The table below lists the minimum direct gap and effective hole mass of 10 crystals that contain oxygen, calculated with PBEsol in Quantum ESPRESSO 7.5. Structural relaxation had been done earlier, with PBE.

| crystal | structure | minimum direct gap (eV) | hole mass (mₑ) |
|---|---|---|---|
| Rh2O3 | R-3c | 0.8 | 2.1 |
| SiSn3O8 | R-3 | 1.0 | 2.9 |
| SrTi2SnO6 | P4mm | 2.3 | 0.7 |
| TiO2 | C2/m | 2.9 | 3.7 |
| NbAlO4 | I4_1/a | 3.0 | 1.0 |
| KScTi2O6 | Amm2 | 3.1 | 1.7 |
| YAlO3 | cubic perovskite | 3.4 | 0.7 |
| MgHfAl2O6 | R32 | 3.8 | 0.8 |
| HfO2 | P2_1/c | 4.1 | 2.4 |
| Y2ZrO5 | Cmcm | 4.4 | 1.7 |

For the 3 crystals in the table that contain aluminium, the mean effective hole mass comes to 0.8 mₑ. The remaining crystals have a mean of 2.2 mₑ. For the crystals listed, the minimum direct gap and the effective hole mass appear to be unrelated in any clear way. Calculations of this kind do not show whether all of these crystals can be made, and some of them exist only on paper.